# Volume per atom, bulk modulus and formation energy of crystals that contain gallium

The table lists volume per atom, bulk modulus and formation energy for 14 crystals that contain gallium. All values were calculated with PET-OMAD-S in UPET 0.3.1.

```
crystal       structure  volume per atom (Å³)  bulk modulus (GPa)  formation energy (eV/atom)
Al3GaIr4          Im-3m                13.449              226.64                     -0.7889
Sc3Ga3In2N8          Pm                13.358              145.45                     -0.8455
Sc2V2AlGaAs2       P2_1                16.181              113.35                     -0.5005
Ga3P2N             P3m1                17.030               96.14                     -0.2587
Sc2AlGa          P4/mmm                18.401               77.55                     -0.5466
Ga2AsP           Pmn2_1                21.341               69.79                     -0.3466
GaCu2BTe4           I-4                24.052               63.67                     -0.0145
Ga3SbAsP           Imm2                23.567               63.01                     -0.2418
Al3GaSb3P          Amm2                26.681               55.64                     -0.1547
Ga3In3Sb5N           Cm                27.602               51.45                     -0.0125
Ga7Sb6As            R3m                27.673               49.94                     -0.1389
GaIn2Se3          P-3m1                23.275               48.87                     -0.4171
AlGaIn3Sb5           Pm                32.194               46.02                     -0.0813
AlGaTeS2             Cc                24.992               28.18                     -0.7088
```

Crystals with a higher formation energy mostly have a larger volume per atom as well. Compare Ga3P2N with AlGaTeS2. The formation energy is -0.2587 eV/atom for Ga3P2N and -0.7088 eV/atom for AlGaTeS2. The volume per atom is 17.030 Å³ for Ga3P2N and 24.992 Å³ for AlGaTeS2, so Ga3P2N has the smaller volume per atom despite its higher formation energy. Of the crystals listed, 5 contain antimony. Their mean formation energy is -0.1258 eV/atom, against -0.4919 eV/atom for the others. These calculations do not tell us whether each crystal can be made. Some of them exist only on paper.